## Table of crystals of space group P6/mmm that contain carbon with density and volume per atom

The following table holds density and volume per atom of 16 crystals of space group P6/mmm that contain carbon, as computed with PBE in the unnamed code.

```
crystal  density (g/cm³)  volume per atom (Å³)
Ca2SiC6              1.8                 18.27
HfC                  8.9                 17.86
TiC                  2.9                 16.95
ZrC                  4.7                 18.18
Al3C                 2.4                 16.22
Ti4C3                3.3                 16.19
NbC4                 3.4                 13.67
NaC3                 2.4                 10.28
Zr2Si2C              3.7                 22.79
Hf4C                 9.4                 25.74
ZnC4                 3.1                 12.29
Sr2TiC2              2.5                 32.44
Nb3WC4               7.8                 13.51
KTe2C4               3.9                 21.07
NbAl2C2              3.1                 18.12
Sn3C2                6.1                 20.79
```

Among these crystals, Sr2TiC2 shows the largest volume per atom (32.44 Å³), while NaC3 shows the smallest (10.28 Å³). In this table the density and the volume per atom show no clear relation. A crystal's density equals its mean atomic mass divided by its volume per atom. Taking the mass in u and the volume in Å³, a factor of 1.6605 yields the density in g/cm³.

Densities from PBE usually run slightly low, because the method gives volumes slightly larger than measured.